# Table of density and volume per atom for crystals that contain hydrogen

The density and volume per atom in this table belong to 14 crystals that contain hydrogen and result from calculations with PBE in VASP. Note the difference in origin: the calculations give the other values, while the formula gives the mean atomic mass.

| crystal | structure | density (g/cm³) | mean atomic mass (u) | volume per atom (Å³) |
|---|---|---|---|---|
| Na16H | P-4m2 | 1.0 | 22 | 35.62 |
| Na2H | F222 | 1.0 | 16 | 25.92 |
| Sn3H | P6_3/mmc | 6.5 | 89 | 22.75 |
| Sn2H | P6/mmm | 6.1 | 79 | 21.65 |
| TlH | P6_3/mmc | 8.0 | 103 | 21.32 |
| SnH2Br2 | I4/mmm | 4.9 | 56 | 18.87 |
| Zr3H | Cmcm | 6.4 | 69 | 17.79 |
| NaH | R3m | 1.2 | 12 | 16.43 |
| Pt2H | I4/mmm | 18.4 | 130 | 11.79 |
| Rh2H | antifluorite | 10.1 | 69 | 11.38 |
| SmH3 | Cu3Au type | 6.4 | 38 | 9.89 |
| GeH2 | fluorite | 4.3 | 25 | 9.63 |
| MoH4 | P6/mmm | 4.6 | 20 | 7.26 |
| ZrH5 | P-4m2 | 4.0 | 16 | 6.70 |

Na16H has the largest volume per atom in the table, 35.62 Å³, and ZrH5 has the smallest, 6.70 Å³. Knowing the volume per atom of a crystal here tells you little about its mean atomic mass. The 3 crystals that contain sodium have a mean volume per atom of 25.99 Å³. The others average 14.46 Å³.